Crystals of space group P4/mmm: elastic constant C12, heat capacity at 300 K and elastic constant C44

We report here the elastic constant C12, heat capacity at 300 K and elastic constant C44 of 10 crystals of space group P4/mmm, each calculated with PET-OMAD-S in UPET.

| crystal | C12 (GPa) | isobaric heat capacity at 300 K (J/(K·mol of atoms)) | C44 (GPa) |
|---|---|---|---|
| KCu4S3 | 28 | 24.65 | 15 |
| Cd3SnTe4 | 45 | 25.48 | 15 |
| Al3Cu | 68 | 23.63 | 35 |
| ScInN2 | 71 | 20.67 | 118 |
| LuBi2ClO4 | 73 | 21.86 | 23 |
| NiCu | 93 | 23.75 | 103 |
| NbAlIr2 | 122 | 23.45 | 138 |
| AuPt | 168 | 25.01 | 41 |
| Zr2CN | 171 | 19.28 | 125 |
| TaW2Mo | 206 | 23.84 | 89 |

Across the table, elastic constant C44 and elastic constant C12 broadly rise together. One departure from this trend involves ScInN2 and AuPt: although the elastic constant C44 of ScInN2 is higher (118 GPa versus 41 GPa), its elastic constant C12, 71 GPa, is lower than that of AuPt, 168 GPa. Separating the 3 crystals that contain copper from the rest gives mean elastic constants C12 of 63 GPa and 122 GPa, respectively.